Using Quantum ESPRESSO with PBE, the formation energy and density of states near the Fermi level were calculated for 7 crystals of four elements, and the results are collected below.

```
crystal      structure  formation energy (eV/atom)  DOS within 0.2 eV of the Fermi level (states/eV per atom)
Nb2VCN2         I4/mmm                     −0.8463                                                        0.6
Hg3PbTe2Se2        R3m                     −0.1221                                                        0.4
TaNbCN            P3m1                     −0.7322                                                        0.5
Mn2Fe2Ni3Pd       Pmmm                     −0.0281                                                        1.0
BaSrRu2O6         Imm2                     −1.7524                                                        0.4
Al2FeRuO6         C2/m                     −1.0704                                                        0.6
GaAg3Au3Sb         R3m                      0.0193                                                        0.3
```

No clear relation between density of states near the Fermi level and formation energy is evident in this table. Of all entries, the formation energy is highest for GaAg3Au3Sb, at 0.0193 eV/atom, and lowest for BaSrRu2O6, at −1.7524 eV/atom.